### Mean nearest-neighbour distance, density and formation energy in crystals of two elements, calculated values

The table lists 9 crystals of two elements. For each crystal it gives the mean nearest-neighbour distance, density and formation energy. All values were calculated with SevenNet-l3i5 in SevenNet.

```
crystal  structure  mean nearest-neighbour distance (Å)  density (g/cm³)  formation energy (eV/atom)
La2O3         Ia-3                                2.427             5.84                     -3.4716
Ta2O5         C2/c                                1.908             8.43                     -2.8284
GeO2      I4_1/amd                                1.895             5.33                     -1.5430
Al5Co2    P6_3/mmc                                2.385             4.34                     -0.4948
In3Pd2       P-3m1                                2.782             8.89                     -0.4831
PtPb2         P31m                                2.850            12.40                     -0.1674
W2As3         C2/m                                2.535            11.04                     -0.1115
FeNi          P2/m                                2.485             8.38                     -0.0730
CuIr          Cmmm                                2.621            15.29                      0.1871
```

Crystals with a larger mean nearest-neighbour distance mostly have a higher density as well. This is a tendency, not a strict rule. La2O3 and Ta2O5 go against this tendency. La2O3 has the larger mean nearest-neighbour distance, 2.427 Å against 1.908 Å. Yet its density is lower, 5.84 g/cm³ against 8.43 g/cm³. The mean density is 6.53 g/cm³ for the 3 crystals that contain oxygen. It is 10.06 g/cm³ for the others.